We calculated density and mean nearest-neighbour distance for 7 crystals that contain oxygen. The runs used SevenNet-l3i5 in SevenNet. Results are in the table. Mean atomic mass is included for reference. It is derived from the formula alone.

```
crystal        structure  density (g/cm³)  mean atomic mass (u)  mean nearest-neighbour distance (Å)
Ba4TiNbSn2O12     I4/mmm              6.5                  56.0                                 2.22
LaScFeBiO6            R3              6.8                  54.5                                 2.12
GaInO3                R3              6.4                  46.5                                 2.03
LaScO3              P3m1              5.4                  46.4                                 2.19
SrCrO2            P4/mmm              5.0                  42.9                                 2.20
SnCO4             P4/nbm              6.0                  32.5                                 1.55
NaLiCu2O4            P-1              4.2                  27.6                                 1.95
```

Crystals with a higher density mostly have a higher mean atomic mass as well. LaScFeBiO6 and Ba4TiNbSn2O12 go against this. LaScFeBiO6 has the higher density (6.8 g/cm³ against 6.5 g/cm³), yet its mean atomic mass is lower: 54.5 u against 56.0 u. More room per atom explains the result. The volume per atom is 14.38 Å³ for Ba4TiNbSn2O12 and 13.28 Å³ for LaScFeBiO6. With density equal to mean atomic mass over volume per atom, Ba4TiNbSn2O12 ends up less dense than LaScFeBiO6 despite its heavier atoms. The density ranges from 4.2 g/cm³ for NaLiCu2O4 to 6.8 g/cm³ for LaScFeBiO6.